This table covers 11 selenium-doped crystals. Its columns give the distance to the site's neighbours, change in volume per atom and substitution energy, computed with PBEsol using VASP 6.6.1.

```
crystal    crystal structure                                                                defect  mean distance to neighbours (Å)  change in volume (%)  substitution energy (eV)
ZrSiS                 P4/nmm                                            Se-doped, cell of 24 atoms                            2.725                 1.110                     0.586
SnTe               rock salt                                            Se-doped, cell of 32 atoms                            3.052                −0.931                    −0.185
YSc2N3                 P-3m1                                            Se-doped, cell of 24 atoms                            2.479                 5.309                     2.100
Ca3GeO                 Pm-3m                                            Se-doped, cell of 40 atoms                            2.581                 5.794                     5.227
GaAlAs2                P-4m2                                            Se-doped, cell of 32 atoms                            2.552                 0.860                     0.405
PbO2                  rutile                                            Se-doped, cell of 24 atoms                            2.632                 5.295                     2.493
HgS              zinc blende                                            Se-doped, cell of 32 atoms                            2.644                 0.797                    −0.020
Al6SbAsP4                 Cm                                            Se-doped, cell of 36 atoms                            2.539                 0.664                     0.569
SnPbTe2               P4/mmm                                            Se-doped, cell of 32 atoms                            3.091                −0.859                    −0.158
CuInS2                 I-42d                                            Se-doped, cell of 32 atoms                            2.501                 0.946                     0.242
Al2AsP                   R3m  Se-doped, +1.5% biaxial strain in the (0001) plane, cell of 28 atoms                            2.541                −0.330                     0.222
```

Se-doped Ca3GeO has the highest substitution energy here, 5.227 eV. Se-doped SnTe has the lowest, −0.185 eV. Put the substitution energy next to the change in volume per atom. Where the substitution energy is higher, the change in volume per atom is mostly larger as well. Not every pair follows this. For Se-doped Al6SbAsP4, the substitution energy is 0.569 eV, above the 0.242 eV of Se-doped CuInS2. But the change in volume per atom of Se-doped Al6SbAsP4 is 0.664 %, which is smaller than the 0.946 % of Se-doped CuInS2.

The defects here are neutral. Their energies are for atoms exchanged with the pure elements.